# Crystals of space group P-43m: calculated minimum optical phonon frequency, maximum zone-centre phonon frequency without LO shift and band gap

For this exercise we took 8 crystals of space group P-43m and calculated their minimum optical phonon frequency, maximum zone-centre phonon frequency without LO shift and band gap with PBEsol, using the unnamed plane-wave code. The results are in the table.

| crystal | min. optical phonon at Γ (cm⁻¹) | max. phonon at Γ, no LO shift (cm⁻¹) | band gap (eV) |
|---|---|---|---|
| In4BiSb3 | 29 | 167 | 0.0 |
| Mg3Fe3As4 | 82 | 306 | 0.0 |
| Cu3AsS4 | 81 | 331 | 0.0 |
| ZnCd3S4 | 53 | 298 | 1.2 |
| In7CuAu4 | 33 | 163 | 0.0 |
| Zr4PdPt3Ge4 | 101 | 241 | 1.0 |
| Cu4SeO | -34 | 602 | 1.1 |
| TaCu3S4 | 88 | 415 | 1.9 |

Looking down the minimum optical phonon frequency column, we found the largest value for Zr4PdPt3Ge4 (101 cm⁻¹) and the smallest for Cu4SeO (-34 cm⁻¹). We looked for a trend between the minimum optical phonon frequency and the band gap and did not find one in this table. With PBEsol, calculated band gaps usually come out smaller than measured ones. In the table above, a negative phonon frequency stood for an imaginary frequency. Such a value showed that the structure was not stable in this form.